For 9 crystals that contain calcium, the band gaps were calculated with rev-vdW-DF2 using CP2K, and the results are collected in the table below. Before these calculations, all structures had been relaxed with PBEsol. The mean atomic mass in the table is not a calculated result but follows directly from the chemical formula.

\begin{tabular}{lrr}
\hline
crystal & mean atomic mass (u) & band gap (eV) \\
\hline
Ca2In (Pnma) & 65.0 & 0.000 \\
CaMo6S8 (R-3) & 58.2 & 0.000 \\
CaZnAsF (P4/nmm) & 49.8 & 1.069 \\
BaCaTi2O6 (P4/mmm) & 36.9 & 1.788 \\
CaScTlN2 (R3m) & 63.5 & 1.841 \\
CaHfAl2O6 (P4/mmm) & 36.9 & 2.260 \\
CaTiO3 (R-3) & 27.2 & 3.703 \\
Ca2ZnF6 (Immm) & 28.8 & 5.201 \\
BaCa2F6 (P-3m1) & 36.8 & 6.532 \\
\hline
\end{tabular}

CaHfAl2O6 and BaCa2F6 have almost the same mean atomic mass (36.9 u and 36.8 u) but clearly different values of band gap (2.260 eV and 6.532 eV). Crystals with a higher mean atomic mass generally have a smaller band gap, although the trend is not without exceptions. The tendency does not hold for CaScTlN2 and CaZnAsF. The mean atomic mass is 63.5 u for CaScTlN2 and 49.8 u for CaZnAsF, while the band gap is 1.841 eV and 1.069 eV respectively, so the band gap of CaScTlN2 is larger. The comparison of BaCa2F6 with CaTiO3 also runs counter to the trend. With 36.8 u, BaCa2F6 has the higher mean atomic mass (the value for CaTiO3 is 27.2 u), but its band gap of 6.532 eV is larger than the 3.703 eV obtained for CaTiO3.